The table below lists the density, mean nearest-neighbour distance and formation energy of 10 crystals of two elements, as I calculated them with PET-MAD-S 1.6 in UPET. I did not calculate the mean atomic mass. It follows directly from the formula of each crystal.

| crystal | mean atomic mass (u) | density (g/cm³) | mean nearest-neighbour distance (Å) | formation energy (eV/atom) |
|---|---|---|---|---|
| AuSb2 (Pa-3) | 146.8 | 9.5 | 2.805 | -0.0531 |
| Ti2Pt (Immm) | 96.9 | 9.7 | 2.741 | -0.3202 |
| TaSi2 (I4/mmm) | 79.0 | 9.2 | 2.650 | -0.3762 |
| Ga2Te3 (Cc) | 104.4 | 5.4 | 2.607 | -0.4194 |
| BaMg2 (P6_3/mmc) | 62.0 | 3.0 | 3.451 | -0.1319 |
| Sn3N4 (P6_3/m) | 58.9 | 5.8 | 2.034 | 0.1981 |
| AlPd (CsCl type) | 66.7 | 7.8 | 2.643 | -0.8974 |
| Zr3Si (P4_2/n) | 75.4 | 6.0 | 2.777 | -0.6127 |
| Al2Cu (I4/mmm) | 39.2 | 4.6 | 2.604 | -0.1176 |
| Ti3Mo5 (C2/m) | 77.9 | 8.2 | 2.685 | -0.1237 |

As a rule, the density and the mean atomic mass rise together in this table, though not in every case. One deviation concerns AlPd and Ga2Te3: with 7.8 g/cm³ against 5.4 g/cm³, AlPd has the higher density, yet its mean atomic mass, 66.7 u, is lower than the 104.4 u of Ga2Te3. Because the atoms of Ga2Te3 occupy 31.9 Å³ each and those of AlPd occupy 14.2 Å³, Ga2Te3 ends up less dense, even with the larger mean atomic mass.